## Point defects in crystals that contain silicon: maximum atomic spin moment and gap between filled and empty levels

Below are 10 point defects in crystals that contain silicon. The maximum atomic spin moment and gap between filled and empty levels in the table come from HSE06@PBE calculations run in GPAW. The crystal structures were relaxed with r2SCAN beforehand, and these calculations use those geometries.

```
crystal,crystal structure,defect,max. spin moment of an atom (μB),gap between filled and empty levels (eV)
Mg2SiSnN4,Pc,"N vacancy (site 1 of 4), cell of 31 atoms",0.129,0.83
MgSiN2,Pna2_1,12.5% Sb,0.138,1.19
MgCdSiSnO6,R3,"Cd-on-Sn antisite, cell of 70 atoms",0.160,1.10
La2Si2O7,P2_1/m,25% Bi,0.182,1.29
SiGe3O8,C2,"Sb-doped, cell of 24 atoms",0.187,1.62
Si2GeN4,Pm,6.25% C,0.233,1.78
ZnSiO3,Imm2,"P-doped, cell of 50 atoms",0.251,1.64
Cs2SiF6,Fm-3m,"Sb-doped, cell of 36 atoms",0.269,1.54
Si2GeO6,C2,"Ge vacancy, cell of 35 atoms",0.549,1.27
Si3SnO8,C2,"Si vacancy (site 1 of 2), cell of 23 atoms",0.559,2.16
```

The N vacancy in Mg2SiSnN4 sits at the low end with a maximum atomic spin moment of 0.129 μB, and the Si vacancy in Si3SnO8 at the high end with 0.559 μB. There is a tendency for the maximum atomic spin moment to be larger where the gap between filled and empty levels is larger. Compare Sb-doped SiGe3O8 with the Ge vacancy in Si2GeO6: at 1.62 eV against 1.27 eV, the gap between filled and empty levels of Sb-doped SiGe3O8 is larger, while its maximum atomic spin moment of 0.187 μB is smaller than the 0.549 μB of the Ge vacancy in Si2GeO6. La2Si2O7 with 25% Bi and the Ge vacancy in Si2GeO6 have nearly the same gap between filled and empty levels (1.29 eV and 1.27 eV), but clearly different maximum atomic spin moments: 0.182 μB and 0.549 μB.